Below are 16 crystals that contain tungsten with their Debye temperature, maximum zone-centre phonon frequency without LO shift and elastic constant C12. The values come from PET-OMat-S calculations in UPET.

| crystal | elastic Debye temperature (K) | max. phonon at Γ, no LO shift (cm⁻¹) | C12 (GPa) |
|---|---|---|---|
| Au4W (I4/m) | 127.3 | 139.19 | 144 |
| Nb3W (P4/mmm) | 178.8 | 236.42 | 204 |
| Hf2VMn4W (R-3m) | 347.6 | 265.78 | 132 |
| TiTaAlW (P4mm) | 352.8 | 296.38 | 135 |
| AlWMo (I4mm) | 362.2 | 326.22 | 156 |
| NbReW2 (P4mm) | 366.8 | 243.61 | 185 |
| Ir3Ru3W2 (P-6m2) | 429.5 | 240.85 | 189 |
| TiNi4W (F-43m) | 435.3 | 414.34 | 153 |
| TaWSi2C4 (P3m1) | 463.6 | 761.86 | 134 |
| Zr2WN3 (P-3m1) | 467.4 | 547.37 | 215 |
| HfV2WN2 (P4mm) | 470.4 | 624.85 | 205 |
| Ta2WN3 (P-6) | 489.4 | 661.82 | 251 |
| TaWMoP3 (P3m1) | 489.7 | 429.68 | 117 |
| Nb2W2C3 (I4/mmm) | 535.3 | 697.74 | 150 |
| HfCrWC3 (P3m1) | 556.6 | 647.10 | 170 |
| ZrWC2 (P4/mmm) | 580.9 | 630.11 | 222 |

On the whole, the maximum zone-centre phonon frequency without LO shift is higher where the Debye temperature is higher. Compare TaWMoP3 with TaWSi2C4: the Debye temperature is 489.7 K and 463.6 K respectively, so TaWMoP3 has the higher Debye temperature, yet its maximum zone-centre phonon frequency without LO shift is lower (429.68 cm⁻¹ against 761.86 cm⁻¹). Likewise, Ir3Ru3W2 and TiTaAlW do not follow the pattern. Ir3Ru3W2 has the higher Debye temperature, 429.5 K against 352.8 K. Its maximum zone-centre phonon frequency without LO shift, however, is lower than the one obtained for TiTaAlW: 240.85 cm⁻¹ compared with 296.38 cm⁻¹. The mean Debye temperature is 534.1 K over the 4 crystals that contain carbon and 376.4 K over the remainder.